## Results for crystals that contain silicon: formation energy, mean nearest-neighbour distance, density and density of states at the Fermi level

This entry records formation energy, mean nearest-neighbour distance, density and density of states at the Fermi level of 9 crystals that contain silicon. The values were calculated with LDA, using CP2K.

```
crystal,structure,formation energy (eV/atom),mean nearest-neighbour distance (Å),density (g/cm³),DOS at the Fermi level (states/eV per atom)
TiSiS2,Pmm2,-0.82,2.43,3.59,0.188
NiSi,Pnma,-0.55,2.24,6.29,0.253
TiSiSe2,Pmm2,-0.49,2.56,5.09,0.247
NiSi,Pmmn,-0.48,2.30,6.57,0.257
YAl2Si2,P-3m1,-0.43,2.55,3.47,0.316
TiSiTe2,Pmm2,-0.21,2.67,5.72,0.543
YCd2Si2,P-3m1,-0.20,2.67,5.82,0.352
NiSi,P6_3/mmc,0.02,2.21,4.98,0.470
NiSi,rock salt,0.03,2.32,5.80,0.577
```

Where the formation energy was higher, the density of states at the Fermi level was mostly higher too. Against this tendency, TiSiSe2 had a higher formation energy than NiSi (Pnma) (-0.49 eV/atom and -0.55 eV/atom) but a lower density of states at the Fermi level (0.247 states/eV per atom and 0.253 states/eV per atom). The highest density of states at the Fermi level was found for NiSi (rock salt), at 0.577 states/eV per atom. The lowest density of states at the Fermi level was that of TiSiS2, at 0.188 states/eV per atom. Down the group (TiSiS2 0.188 states/eV per atom, TiSiSe2 0.247 states/eV per atom, TiSiTe2 0.543 states/eV per atom), the density of states at the Fermi level went up step by step.